## Table of maximum atomic spin moment, density and formation energy for crystals of space group Cm

Listed below are 7 crystals of space group Cm with their maximum atomic spin moment, density and formation energy. These are calculated values, obtained with PBEsol in the unnamed plane-wave code.

```
crystal,max. spin moment of an atom (μB),density (g/cm³),formation energy (eV/atom)
Ni2Pt3Ir5,0.29,20.143,0.0563
CoCu5Pt,1.58,11.442,0.0326
Ni2Pt7Ir,0.72,19.672,0.0121
MnCdTeSe,3.94,5.426,-0.2688
V2CrRh5,0.36,10.652,-0.2895
MgCoHg2O4,2.24,8.169,-0.8799
Gd2AlGaO6,6.69,6.552,-2.7860
```

The density and the formation energy tend to rise together: crystals with a higher density mostly show a higher formation energy. This does not hold for MgCoHg2O4 and MnCdTeSe. The density of MgCoHg2O4 is higher, at 8.169 g/cm³ against 5.426 g/cm³, but its formation energy is lower, at -0.8799 eV/atom against -0.2688 eV/atom. Averaged over the 3 crystals that contain platinum, the formation energy is 0.0337 eV/atom. For the remaining crystals it is -1.0560 eV/atom.